### Effective electron mass and band gap of crystals that contain barium

Listed: 6 crystals that contain barium, with their effective electron mass and band gap from PBE+U calculations in the unnamed plane-wave code. Mean atomic mass: taken from the formula, not from the calculations. The calculations say nothing about whether every one of these crystals can be made. Some have only been described on paper.

\begin{tabular}{lrrr}
\hline
crystal & electron mass (mₑ) & mean atomic mass (u) & band gap (eV) \\
\hline
Ba2TiPbO6 (P4/mmm) & 0.29 & 63 & 0.53 \\
Ba2TiSnO6 (P4/mmm) & 0.39 & 54 & 2.18 \\
Ba2TiSnO6 (Pmm2) & 0.34 & 54 & 1.79 \\
Ba2ZrTiO6 (P4/mmm) & 0.69 & 51 & 2.47 \\
BaSrZr2O6 (R3m) & 0.56 & 50 & 3.30 \\
BaSrZrTiO6 (F-43m) & 0.69 & 46 & 2.70 \\
\hline
\end{tabular}

- The mean atomic mass tends to be lower where the effective electron mass is larger.
- Counterexample: Ba2ZrTiO6 and BaSrZr2O6. Effective electron mass: 0.69 mₑ and 0.56 mₑ. Mean atomic mass: 51 u and 50 u. So Ba2ZrTiO6 has the larger effective electron mass and yet the higher mean atomic mass.
- Mean effective electron mass: 0.65 mₑ for the 3 crystals that contain zirconium, 0.34 mₑ for the rest.